Comparing minimum direct gap and effective electron mass across crystals that contain tin

Here we have calculated the minimum direct gap and effective electron mass for 15 crystals that contain tin, using r2SCAN as the method and GPAW as the program, and collected the results in a table. A calculation of this kind does not reveal whether each crystal can be made in practice, and some of the crystals here exist only on paper.

| crystal | structure | minimum direct gap (eV) | electron mass (mₑ) |
|---|---|---|---|
| Si2SnO6 | C2/c | 4.20 | 0.49 |
| HfSnO4 | I4_1/a | 3.87 | 0.42 |
| Si5SnN8 | Pm | 3.77 | 0.54 |
| CdSi2SnO6 | C2/c | 3.53 | 1.70 |
| HfZn2SnO6 | R3 | 3.40 | 0.32 |
| Si2GeSnO8 | P-1 | 3.36 | 0.34 |
| Si2Ge3SnN8 | Pm | 2.84 | 0.32 |
| SiGe4SnN8 | Pm | 2.43 | 0.27 |
| Zn2GeSnO6 | C2/m | 2.16 | 0.25 |
| MgSnO3 | P4mm | 2.04 | 0.25 |
| Zn2SnO4 | Imma | 1.56 | 0.24 |
| K2Sn2Se5 | C2/c | 1.51 | 0.25 |
| SnS | Cmcm | 1.04 | 0.24 |
| CsRbSnI5F | Imm2 | 0.99 | 0.31 |
| CsRbSnI5Br | Imm2 | 0.51 | 0.26 |

It can also help to split the table into groups. The 6 crystals that contain silicon have a mean effective electron mass of 0.61 mₑ, while the rest have a mean of 0.28 mₑ. The minimum direct gap and the effective electron mass generally go up together here: where the minimum direct gap is larger, the effective electron mass is usually larger too. Not every pair follows the trend, however. Zn2GeSnO6 has a larger minimum direct gap than CsRbSnI5F, with 2.16 eV compared with 0.99 eV, but its effective electron mass of 0.25 mₑ is smaller than the 0.31 mₑ of CsRbSnI5F.